This table covers 10 films with (100) faces. Its columns give the ionisation energy, electron affinity and minimum direct gap, computed with r2SCAN using GPAW 26.7.0. The geometries were fixed in advance. They had been relaxed with PBEsol.

| crystal | crystal structure | film | ionisation energy (eV) | electron affinity (eV) | minimum direct gap (eV) |
|---|---|---|---|---|---|
| CoSbS(100) | Pmn2_1 | 3.6 Å | 4.941 | 4.614 | 0.4 |
| Ga2AsP(100) | Pmn2_1 | 5.9 Å | 5.441 | 4.904 | 0.5 |
| KCu3S2(100) | C2/m | 13.2 Å | 3.389 | 2.962 | 0.6 |
| Al2GaP3(100) | Imm2 | 5.8 Å | 5.785 | 5.123 | 0.9 |
| GaIn2As3(100) | I-4m2 | 6.3 Å | 5.075 | 4.592 | 1.0 |
| AlGaS3(100) | C2/m | 22.7 Å | 6.461 | 5.277 | 1.2 |
| Ga2AsCl(100) | Pmn2_1 | 4.0 Å | 5.458 | 3.971 | 1.7 |
| Al4GaP5(100) | Imm2 | 7.7 Å | 5.979 | 4.274 | 1.7 |
| LiGaS2(100) | Pna2_1 | 16.4 Å | 6.309 | 3.381 | 2.9 |
| HfTiO4(100) | I-4m2 | 7.8 Å | 7.152 | 3.653 | 3.8 |

- HfTiO4(100) has the highest ionisation energy here, 7.152 eV. KCu3S2(100) has the lowest, 3.389 eV.
- Now compare the ionisation energy with the minimum direct gap. Crystals whose ionisation energy is higher mostly have a larger minimum direct gap too. This is a tendency, not a strict rule.
- AlGaS3(100) and Ga2AsCl(100) break the pattern. The ionisation energy of AlGaS3(100) is higher: 6.461 eV against 5.458 eV. But its minimum direct gap is smaller: 1.2 eV against 1.7 eV.